The table below collects the change in volume per atom and distance to the site's neighbours for 11 silicon-doped crystals. Every value comes from an r2SCAN calculation carried out in VASP.

| crystal | crystal structure | defect | change in volume (%) | mean distance to neighbours (Å) |
|---|---|---|---|---|
| ZnS | zinc blende | Si-doped, cell of 32 atoms | 1.2 | 2.3983 |
| Al4Ag3 | R3m | Si-doped, cell of 28 atoms | -0.5 | 2.8455 |
| BPO4 | I-4 | Si-doped, cell of 48 atoms | 4.7 | 1.6575 |
| InAlSb2 | Cm | Si-doped, cell of 36 atoms | -1.1 | 3.1874 |
| AlRu2Mo | Heusler | Si-doped, cell of 32 atoms | -0.2 | 2.5572 |
| BaAgAs | P6_3/mmc | Si-doped, cell of 24 atoms | 0.4 | 2.5429 |
| AuPS4 | I-4 | Si-doped, cell of 24 atoms | 1.1 | 2.1507 |
| YC2 | I4/mmm | Si-doped, cell of 24 atoms | 2.5 | 1.7270 |
| AlGaInAs3 | P3m1 | Si-doped, cell of 24 atoms | 0.3 | 2.4330 |
| Ga4SbAs3 | R3m | Si-doped, cell of 32 atoms | -0.5 | 2.3889 |
| Sr3AlAs3 | Cmce | Si-doped, cell of 28 atoms | -0.5 | 2.4433 |

A larger distance to the site's neighbours mostly goes together with a smaller change in volume per atom in this set, with some exceptions. An example that runs the other way is Si-doped BaAgAs, whose distance to the site's neighbours of 2.5429 Å is larger than the 2.3889 Å of Si-doped Ga4SbAs3, while its change in volume per atom, 0.4 %, is larger than the -0.5 % found for Si-doped Ga4SbAs3. For the 5 crystals that contain aluminium, the mean distance to the site's neighbours comes to 2.6933 Å, against 2.1442 Å for the other entries. Among the crystals listed, the largest distance to the site's neighbours belongs to Si-doped InAlSb2 (3.1874 Å) and the smallest distance to the site's neighbours to Si-doped BPO4 (1.6575 Å).